**Density and mean nearest-neighbour distance for a set of crystals of space group P6_3/mmc**

The following 12 crystals of space group P6_3/mmc were calculated with PBE+D4 in CP2K, and the table gives their density and mean nearest-neighbour distance.

```
crystal  density (g/cm³)  mean nearest-neighbour distance (Å)
GaInO2               6.9                                 2.08
Ba3BiN               6.0                                 2.95
Rb3As                3.1                                 3.57
Ba3BiP               5.2                                 3.23
BaAgAs               6.4                                 2.95
LiGaO2               4.1                                 1.83
GaCuO2               6.1                                 1.90
CdCu2                9.1                                 2.61
KZnP                 3.1                                 2.72
Li2AuP               6.7                                 2.48
SrO                  4.1                                 2.48
NaS                  2.1                                 2.53
```

Of the crystals listed, Rb3As has the largest mean nearest-neighbour distance, at 3.57 Å, and LiGaO2 the smallest, at 1.83 Å. Sorting the crystals by mean nearest-neighbour distance gives no systematic ordering of the density.